# Computed minimum optical phonon frequency, maximum zone-centre phonon frequency without LO shift and lattice parameter a for crystals of space group P3m1

The following table gives the minimum optical phonon frequency, maximum zone-centre phonon frequency without LO shift and lattice parameter a for 8 crystals of space group P3m1. Every entry is the result of a rev-vdW-DF2 calculation performed with VASP 6.6.1.

| crystal | min. optical phonon at Γ (cm⁻¹) | max. phonon at Γ, no LO shift (cm⁻¹) | a (Å) |
|---|---|---|---|
| Ag2PbAsI | 29.6 | 186 | 4.465 |
| CdPb2Cl6 | 19.7 | 214 | 4.141 |
| TiWTe3Se | 21.6 | 299 | 3.567 |
| ZrPtSe2S2 | 32.0 | 311 | 3.677 |
| IrSO | 291.6 | 403 | 3.329 |
| Mo2Se3S | 26.6 | 424 | 3.268 |
| AlGePS | 78.4 | 437 | 3.628 |
| BAs | 30.1 | 823 | 3.388 |

I find that lattice parameter a and maximum zone-centre phonon frequency without LO shift tend to move in opposite directions: where the lattice parameter a is larger, the maximum zone-centre phonon frequency without LO shift is usually lower. I note an exception in AlGePS and IrSO. Although AlGePS has a larger lattice parameter a (3.628 Å) than IrSO (3.329 Å), its maximum zone-centre phonon frequency without LO shift of 437 cm⁻¹ is higher than the 403 cm⁻¹ found for IrSO.

Calculations of this kind do not show whether all of these crystals can be made, and some of them exist only on paper.